Crystals of space group P4/mmm: density of states near the Fermi level, degree of spin polarisation near the Fermi level and net spin moment per atom

Using r2SCAN in the unnamed code, we calculated the density of states near the Fermi level, degree of spin polarisation near the Fermi level and net spin moment per atom of 11 crystals of space group P4/mmm, and the results are listed below. For mean atomic mass, the formula is all that is needed, so this column is not a calculated property.

<table>
<tr><th>crystal</th><th>DOS within 0.2 eV of the Fermi level (states/eV per atom)</th><th>mean atomic mass (u)</th><th>degree of spin polarisation (%)</th><th>net moment per atom (μB)</th></tr>
<tr><td>CoNi2PtRu4</td><td>1.04</td><td>97.0</td><td>6.98</td><td>0.6</td></tr>
<tr><td>CoMo</td><td>0.76</td><td>77.4</td><td>25.16</td><td>0.8</td></tr>
<tr><td>Ta2CoRu</td><td>0.59</td><td>130.5</td><td>34.85</td><td>0.6</td></tr>
<tr><td>ZrNbV2N4</td><td>0.50</td><td>42.8</td><td>40.64</td><td>0.5</td></tr>
<tr><td>Sc2GaCo</td><td>0.46</td><td>54.6</td><td>15.94</td><td>0.2</td></tr>
<tr><td>CoNiGe2</td><td>0.38</td><td>65.7</td><td>4.91</td><td>0.2</td></tr>
<tr><td>Co5Si3Ge2</td><td>0.29</td><td>52.4</td><td>9.20</td><td>0.4</td></tr>
<tr><td>CaYFe2O5</td><td>0.24</td><td>35.6</td><td>62.82</td><td>0.9</td></tr>
<tr><td>SrYFe2O5</td><td>0.22</td><td>40.9</td><td>59.75</td><td>0.9</td></tr>
<tr><td>Ca2TiRuO6</td><td>0.13</td><td>32.5</td><td>90.54</td><td>0.2</td></tr>
<tr><td>La2NiSiO6</td><td>0.04</td><td>46.1</td><td>33.24</td><td>0.2</td></tr>
</table>

Crystals with a higher mean atomic mass tend to have a higher density of states near the Fermi level as well, though there are exceptions. Counterexample: La2NiSiO6, mean atomic mass 46.1 u, density of states near the Fermi level 0.04 states/eV per atom, against CaYFe2O5, mean atomic mass 35.6 u, density of states near the Fermi level 0.24 states/eV per atom. The mean atomic mass is higher for La2NiSiO6, the density of states near the Fermi level lower. For density of states near the Fermi level, the extremes are CoNi2PtRu4 (1.04 states/eV per atom), with the highest value, and La2NiSiO6 (0.04 states/eV per atom), with the lowest value. A mean density of states near the Fermi level of 0.16 states/eV per atom applies to the 4 crystals that contain oxygen, against 0.57 states/eV per atom for all other entries. Keep in mind that a calculation like this cannot show whether each crystal can be made. Some are known only on paper.